Calculated formation energy, isotopically pure lattice thermal conductivity at 300 K, density and volume per atom of 8 crystals of space group I-4m2 (PET-MAD-S 1.6+D3(BJ), UPET 0.3.1).

```
crystal    formation energy (eV/atom)  lattice thermal conductivity at 300 K, single isotopes (W/(m K))  density (g/cm³)  volume per atom (Å³)
Mg3Te2S                         −1.24                                                              11.3              3.4                 29.06
Mg3Te2Se                        −1.18                                                              11.7              3.7                 30.54
Cd3Te2S                         −0.62                                                               3.2              5.6                 31.11
Cd3Te2Se                        −0.60                                                               3.7              5.7                 32.43
Ga3In2N5                        −0.45                                                              85.7              6.6                 12.83
Ga3In2P5                        −0.43                                                              44.8              4.5                 22.00
Ga3In2As5                       −0.39                                                              17.5              5.5                 24.61
Ga3In2Sb5                       −0.19                                                              12.6              5.7                 30.77
```

The highest isotopically pure lattice thermal conductivity at 300 K belongs to Ga3In2N5, at 85.7 W/(m K). The lowest isotopically pure lattice thermal conductivity at 300 K belongs to Cd3Te2S, at 3.2 W/(m K). As the volume per atom rises, the isotopically pure lattice thermal conductivity at 300 K mostly falls. Compared with Mg3Te2S, Ga3In2Sb5 has the larger volume per atom (30.77 Å³ against 29.06 Å³), yet its isotopically pure lattice thermal conductivity at 300 K of 12.6 W/(m K) is higher than the 11.3 W/(m K) of Mg3Te2S. For the 4 crystals that contain indium, the isotopically pure lattice thermal conductivity at 300 K averages 40.1 W/(m K). The remaining crystals average 7.5 W/(m K).